The following table reports calculated surface energy and mean nearest-neighbour distance for 13 films with (100) faces that contain gallium. The calculations were made with PET-MAD-S 1.6, and UPET was used throughout.

```
crystal	crystal structure	film	surface energy (J/m²)	mean nearest-neighbour distance (Å)
Zn2GaPN4(100)	I-4	4.5 Å	2.46	1.748
Ga2InAs3(100)	Imm2	6.1 Å	0.67	2.473
Ga2O3(100)	C2/m	17.9 Å	0.66	1.861
Al3Ga2As2P3(100)	Imm2	5.9 Å	0.92	2.360
Ga3Sb2As(100)	Imm2	4.3 Å	0.49	2.491
AlGa2As3(100)	I-4m2	8.1 Å	0.73	2.437
NaZn2Ga2(100)	I4/mmm	4.0 Å	0.71	2.563
Ta3Ga2(100)	P4/mbm	3.4 Å	2.70	2.712
AlGa(100)	Cmmm	14.2 Å	0.71	2.812
GaIn2As3(100)	I-4m2	8.4 Å	0.57	2.540
GaIn4Sb5(100)	Imm2	9.1 Å	0.47	2.752
Ga5SbAs2P2(100)	Imm2	6.0 Å	0.74	2.419
Zr2Ga(100)	I4/mcm	6.6 Å	2.18	2.764
```

The values of surface energy lie between 0.47 J/m², found for GaIn4Sb5(100), and 2.70 J/m², found for Ta3Ga2(100). For the crystals listed, knowledge of the mean nearest-neighbour distance gives little indication of the surface energy. A similar mean nearest-neighbour distance, 2.712 Å for Ta3Ga2(100) and 2.752 Å for GaIn4Sb5(100), is accompanied here by a distinct difference in surface energy, 2.70 J/m² as compared with 0.47 J/m².